Crystals that contain nitrogen: Young's modulus, minimum optical phonon frequency, bulk modulus and volume per atom

Calculations with SevenNet-l3i5 in SevenNet give the Young's modulus, minimum optical phonon frequency, bulk modulus and volume per atom of the 11 crystals that contain nitrogen shown in the table.

```
crystal     structure  Young's modulus (GPa)  min. optical phonon at Γ (cm⁻¹)  bulk modulus (GPa)  volume per atom (Å³)
Sr2HfMoN4        C2/m                  199.0                             -165               151.3                13.808
TiMo3CN3         P3m1                  289.1                               64               301.9                10.247
Zr2Hf2CN2         R3m                  229.9                               66               205.2                14.097
Zr2HfNb2N5       I4mm                  270.3                               72               266.8                11.660
AlInN2O8           C2                   43.9                               79                39.1                12.107
Zr2Hf3N5         Immm                  314.0                               86               255.8                11.894
Nb3Al3N8           Pm                  112.6                               88               117.2                13.693
Sc2AlIn3N6       P2/m                  232.4                               97               180.9                11.819
Sc5InN6          C2/m                  292.3                              123               189.6                11.775
Sc2AlN3            R3                  161.4                              146               154.3                12.668
CrWCN            P3m1                  337.1                              190               384.8                 9.516
```

Reading down the volume per atom column, the largest value is that of Zr2Hf2CN2, 14.097 Å³, and the smallest value is that of CrWCN, 9.516 Å³. As a rule, though not without exception, a crystal with a higher Young's modulus has a smaller volume per atom. The trend does not hold for every pair. Zr2Hf2CN2 has the higher Young's modulus (229.9 GPa against 43.9 GPa), yet its volume per atom is larger than that of AlInN2O8 (14.097 Å³ against 12.107 Å³).

Negative entries in the phonon table are to be read as imaginary frequencies. An imaginary frequency indicates that the structure, as given, is not stable. Whether every crystal in the list can be made is not decided by such calculations. Some of them are purely hypothetical.